**Calculated density of states at the Fermi level and density of states near the Fermi level for elemental crystals**

For 6 elemental crystals, the density of states at the Fermi level and density of states near the Fermi level were calculated with WC in FLEUR and are given in the table. The crystal structures were relaxed with PBEsol before these calculations.

```
crystal  structure  DOS at the Fermi level (states/eV per atom)  DOS within 0.2 eV of the Fermi level (states/eV per atom)
Ti             bcc                                        2.039                                                       2.15
Mo             bcc                                        0.591                                                       0.62
Fe             bcc                                        0.932                                                       0.95
Ta             bcc                                        1.284                                                       1.31
Co             fcc                                        1.178                                                       1.15
W              bcc                                        0.435                                                       0.47
```

The density of states near the Fermi level ranges from 0.47 states/eV per atom for W to 2.15 states/eV per atom for Ti. The density of states near the Fermi level and the density of states at the Fermi level give the same order for all crystals in the table.